Below are 9 crystals that contain silver with their minimum direct gap, density and volume per atom. The values come from calculations with MS2, run in VASP 6.6.1. The mean atomic mass comes from the formula, not from the calculations.

```
crystal	structure	mean atomic mass (u)	minimum direct gap (eV)	density (g/cm³)	volume per atom (Å³)
LiTa2AgO6	R3	57	2.51	8.27	11.5
TaNbAg2O6	R-3	59	1.56	7.97	12.2
GaAgO2	R-3m	52	2.03	7.31	11.9
CuAgS	Cmcm	68	0.45	6.36	17.7
Ag4Br3Cl	Pm-3m	88	3.10	6.32	23.2
Al5AgTe8	F-43m	90	0.60	5.43	27.6
Cs2AgBiBr6	Fm-3m	106	2.47	4.87	36.2
Al5AgSe8	F-43m	62	1.07	4.80	21.6
Cs2AgBiCl6	Fm-3m	80	2.94	4.19	31.6
```

Crystals with a higher mean atomic mass mostly have a larger volume per atom. Compare LiTa2AgO6 and GaAgO2. LiTa2AgO6 has a higher mean atomic mass, 57 u against 52 u. Yet its volume per atom is smaller, 11.5 Å³ against 11.9 Å³.